This report covers 11 point defects in crystals that contain tin. For each of them I calculated the distance to the site's neighbours and change in volume per atom with PET-MAD-S 1.6 in UPET 0.3.1, and the table gives the values.

| crystal | crystal structure | defect | mean distance to neighbours (Å) | change in volume (%) |
|---|---|---|---|---|
| ZnSnAs2 | R3m | 25% Se | 2.649 | 4.28 |
| Si4Ge7Sn | P3m1 | Sb-doped, cell of 36 atoms | 2.650 | 2.10 |
| Cu2ZnSnSe4 | I-42m | 12.5% Pt | 2.477 | 0.73 |
| LaCu2Sn2 | P4/nmm | 25% Sb | 2.632 | 0.23 |
| Ag2HgSnTe2Se2 | Fmm2 | Cd-doped, cell of 32 atoms | 2.771 | -0.13 |
| GeSn | P3m1 | 6.25% Sc | 2.662 | -0.14 |
| Ag5HgSn2 | Pm | In-doped, cell of 32 atoms | 3.026 | -0.41 |
| Ge2Sn2Te3Se | Cm | 8.33% Br | 3.220 | -0.52 |
| Sn | P6_3/mmc | As-doped, cell of 36 atoms | 2.767 | -0.61 |
| Ge2Sn3 | Cm | 25% Si | 2.966 | -1.23 |
| Sn4Pb2Te3Se3 | P2/m | Ga-doped, cell of 24 atoms | 3.144 | -1.87 |

Ge2Sn2Te3Se with 8.33% Br comes out with the largest distance to the site's neighbours in the table, 3.220 Å, while the smallest distance to the site's neighbours, 2.477 Å, belongs to Cu2ZnSnSe4 with 12.5% Pt. On the whole, a smaller change in volume per atom is mostly found in the crystals whose distance to the site's neighbours is larger. The trend does not hold for ZnSnAs2 with 25% Se and Cu2ZnSnSe4 with 12.5% Pt. Although the distance to the site's neighbours of ZnSnAs2 with 25% Se is larger (2.649 Å compared with 2.477 Å), its change in volume per atom of 4.28 % is larger than the 0.73 % of Cu2ZnSnSe4 with 12.5% Pt.